The following 15 crystals of three elements were calculated with PET-OMat-S in UPET. The table gives their elastic constant C11, transverse speed of sound and Young's modulus.

| crystal | structure | C11 (GPa) | transverse speed of sound (km/s) | Young's modulus (GPa) |
|---|---|---|---|---|
| CoNi2Ru | R-3m | 387.83 | 3.25 | 268.0 |
| TaNbN | P4/nmm | 372.21 | 2.62 | 220.5 |
| Fe5Ni3Pt2 | P4/mmm | 353.88 | 2.92 | 247.9 |
| TaCo4Mo | F-43m | 352.83 | 3.18 | 296.8 |
| Ni2CuPt | P3m1 | 326.81 | 2.41 | 193.0 |
| MnFeP | P-62m | 298.94 | 3.80 | 253.5 |
| LuCo3P2 | P6/mmm | 288.06 | 3.12 | 223.6 |
| TaIrSi | half-Heusler | 285.03 | 2.43 | 200.2 |
| MnAl2Ag | P4/mmm | 238.18 | 3.08 | 147.3 |
| Ti3TaCu2 | P4/mmm | 187.21 | 2.35 | 118.8 |
| AuSnSb | P2_13 | 95.62 | 1.29 | 43.6 |
| Li2PdH4 | I4/mmm | 91.53 | 2.29 | 42.6 |
| HgAsSe2 | R-3m | 82.80 | 1.25 | 33.1 |
| MgAuSn | half-Heusler | 72.55 | 1.11 | 28.6 |
| BaCrSb2 | I4/mmm | 65.29 | 1.80 | 47.4 |

There is a positive tendency: where the transverse speed of sound is higher, the Young's modulus is usually higher. One exception is MnFeP compared with TaCo4Mo. Its transverse speed of sound of 3.80 km/s exceeds the 3.18 km/s of TaCo4Mo, while its Young's modulus of 253.5 GPa is lower than the 296.8 GPa of TaCo4Mo. The Young's modulus ranges from 28.6 GPa for MgAuSn to 296.8 GPa for TaCo4Mo.